Calculated minimum direct gaps are tabulated for 7 crystals of space group Cmmm. Calculations were done with WC in GPAW. Relaxation of the structures was done earlier, with r2SCAN, a different method. The mean atomic mass column is fixed by composition and is not a result of the calculations.

```
crystal    minimum direct gap (eV)  mean atomic mass (u)
HfSnO4                        2.11                 60.20
BiSbO4                        1.96                 65.79
Hf2GeSnO8                     1.95                 56.36
ZrSnO4                        1.91                 45.66
TiSnO4                        1.54                 38.43
SrZn2O3                       1.30                 44.40
WTeO6                         1.21                 50.93
```

The minimum direct gap ranges from 1.21 eV for WTeO6 to 2.11 eV for HfSnO4. A higher mean atomic mass mostly goes with a larger minimum direct gap here.

Compare WTeO6 (mean atomic mass 50.93 u, minimum direct gap 1.21 eV) with TiSnO4 (mean atomic mass 38.43 u, minimum direct gap 1.54 eV). WTeO6 has the higher mean atomic mass, yet the smaller minimum direct gap. The mean minimum direct gap is 1.88 eV for the 4 crystals that contain tin and 1.49 eV for all others. The minimum direct gap increases at each step down the group: TiSnO4 1.54 eV, ZrSnO4 1.91 eV, HfSnO4 2.11 eV.